**Calculated minimum direct gap, electron affinity and ionisation energy of films with (11-20) faces that contain nitrogen**

Take 7 films with (11-20) faces that contain nitrogen. Their minimum direct gap, electron affinity and ionisation energy, as listed below, were obtained from r2SCAN+rVV10 calculations in VASP. All structures had already been relaxed with PBEsol. The values here were calculated on those structures.

```
crystal,crystal structure,film,minimum direct gap (eV),electron affinity (eV),ionisation energy (eV)
Al2B3SbN6(11-20),–,"9 Å, Sb at the surface",3.600,1.8,5.2
ScAlN2(11-20),P3m1,10.0 Å,2.618,1.9,4.5
AlBN2(11-20),–,"9 Å, Al at the surface",3.091,2.3,5.3
Ga2In2AsP2N(11-20),–,"8 Å, N at the surface",1.304,4.1,5.4
GaInN2(11-20),P3m1,10.1 Å,1.010,4.6,5.6
Ga2AsN(11-20),P3m1,3.6 Å,2.344,3.2,5.5
MgSnN2(11-20),R3m,3.4 Å,1.608,4.1,5.6
```

Put the electron affinity next to the ionisation energy. Where the electron affinity is larger, the ionisation energy is mostly higher as well. Compare ScAlN2(11-20) with Al2B3SbN6(11-20). The electron affinity is 1.9 eV for ScAlN2(11-20) and 1.8 eV for Al2B3SbN6(11-20). The ionisation energy is 4.5 eV for ScAlN2(11-20) and 5.2 eV for Al2B3SbN6(11-20). So here the trend breaks, since the ionisation energy of ScAlN2(11-20) is lower. Now split the table. 3 crystals contain aluminium. Their mean ionisation energy is 5.0 eV. The others average 5.5 eV.